# Data brief: density of states near the Fermi level, transverse speed of sound, Fermi velocity and band gap of crystals of space group Cmcm

Below are density of states near the Fermi level, transverse speed of sound, Fermi velocity and band gap of 6 crystals of space group Cmcm. None of the values is measured. They were computed in VASP 6.6.1 with r2SCAN.

```
crystal  DOS within 0.2 eV of the Fermi level (states/eV per atom)  transverse speed of sound (km/s)  mean Fermi velocity (×10⁵ m/s)  band gap (eV)
TiSi                                                         0.352                               4.8                           3.421           0.00
ThAl                                                         0.942                               2.2                           3.659           0.00
ZrSi                                                         0.258                               4.1                           5.066           0.00
NbSi                                                         0.507                               4.0                           5.495           0.00
HfSi                                                         0.245                               3.1                           5.536           0.00
ThRh                                                         0.576                               1.4                           6.068           0.00
```

At the top of the transverse speed of sound range is TiSi, with 4.8 km/s. At the bottom is ThRh, with 1.4 km/s. Sorting by transverse speed of sound roughly reverses the order by Fermi velocity. The crystals with a higher transverse speed of sound mostly show a lower Fermi velocity. NbSi and ThAl form an exception. NbSi has a higher transverse speed of sound (4.0 km/s against 2.2 km/s). Its Fermi velocity is higher all the same (5.495 ×10⁵ m/s against 3.659 ×10⁵ m/s). Take TiSi 4.8 km/s, ZrSi 4.1 km/s, HfSi 3.1 km/s. Only one element differs, each a row further down the same group. The transverse speed of sound drops at every step.